The numbers below are calculated, not measured: change in volume per atom and distance to the site's neighbours for 6 point defects in crystals that contain arsenic, obtained with r2SCAN in the unnamed code.

| crystal | crystal structure | defect | change in volume (%) | mean distance to neighbours (Å) |
|---|---|---|---|---|
| Al2In3As5 | R3m | Pb-doped, cell of 40 atoms | 1.2 | 2.7507 |
| Al5GaAs2P4 | P3m1 | 5% Zn | −0.1 | 2.4158 |
| In7SbAs6 | I-4m2 | 7.14% Sn | 1.0 | 2.7628 |
| Ca2AsH | P4/mmm | S-doped, cell of 32 atoms | −1.5 | 3.0773 |
| Ga3As2P | P3m1 | 25% Bi, +0.5% biaxial strain in the (0001) plane | 3.2 | 2.6435 |
| ZrPdAs | P-62m | Hf-doped, cell of 27 atoms | −0.2 | 2.9397 |

As a rough rule, crystals with a larger distance to the site's neighbours here tend to have a smaller change in volume per atom, though not in every case. Pb-doped Al2In3As5 and Al5GaAs2P4 with 5% Zn go against the trend. The distance to the site's neighbours is larger for Pb-doped Al2In3As5 (2.7507 Å versus 2.4158 Å), but the change in volume per atom of Pb-doped Al2In3As5 (1.2 %) is larger than that of Al5GaAs2P4 with 5% Zn (−0.1 %). In this set, Ga3As2P with 25% Bi has the largest change in volume per atom, 3.2 %, and S-doped Ca2AsH the smallest, −1.5 %.